For this exercise we take 6 crystals that contain selenium and tabulate their band gap and mean nearest-neighbour distance, values that were calculated with PBE using VASP 6.6.1.

```
crystal	structure	band gap (eV)	mean nearest-neighbour distance (Å)
Pb3Te2Se	P-3m1	0.679	3.2027
NaBiSe2	Fd-3m	1.393	2.9991
Mg3ZnSe4	Cmmm	0.430	2.7060
Hf2TiVSe8	Pm	0.000	2.4800
Ni2SeS	P-3m1	0.000	2.4352
Cu2GeSe3	Imm2	0.000	2.4194
```

If we order the crystals by band gap, the mean nearest-neighbour distance mostly increases along the list, so a larger band gap tends to come with a larger mean nearest-neighbour distance. One exception is NaBiSe2 compared with Pb3Te2Se. Its band gap of 1.393 eV exceeds the 0.679 eV of Pb3Te2Se, while its mean nearest-neighbour distance of 2.9991 Å is smaller than the 3.2027 Å of Pb3Te2Se.